# Table of density, Fermi velocity and formation energy for crystals that contain aluminium

Listed below are 12 crystals that contain aluminium with their density, Fermi velocity and formation energy. All values were computed with r2SCAN using the unnamed plane-wave code.

| crystal | structure | density (g/cm³) | mean Fermi velocity (×10⁵ m/s) | formation energy (eV/atom) |
|---|---|---|---|---|
| Al3Cu | Cu3Au type | 4.1 | 12.484 | -0.03 |
| TiAl2Rh | P-6m2 | 5.6 | 3.625 | -0.55 |
| Al2CoNi | Heusler | 6.1 | 8.814 | -0.62 |
| AlRu3 | Immm | 10.2 | 3.311 | -0.17 |
| TiNbAlMo | F-43m | 6.7 | 2.172 | -0.29 |
| TaAlPt2 | P4/mmm | 16.3 | 4.927 | -0.84 |
| AlAg3 | Fm-3m | 8.7 | 13.867 | -0.01 |
| Al2BiP | R-3m | 5.9 | 9.897 | -0.06 |
| Al2CuAg | P2/m | 6.3 | 9.301 | -0.03 |
| AlCu2Pt | Heusler | 11.1 | 10.758 | -0.37 |
| AlMoN2 | P3m1 | 5.6 | 2.351 | -0.75 |
| TiTaAlRu | P4mm | 9.3 | 2.625 | -0.36 |

TaAlPt2 shows the highest density of the set, 16.3 g/cm³, and Al3Cu the lowest, 4.1 g/cm³. Knowing the density of a crystal in this table says little about its formation energy.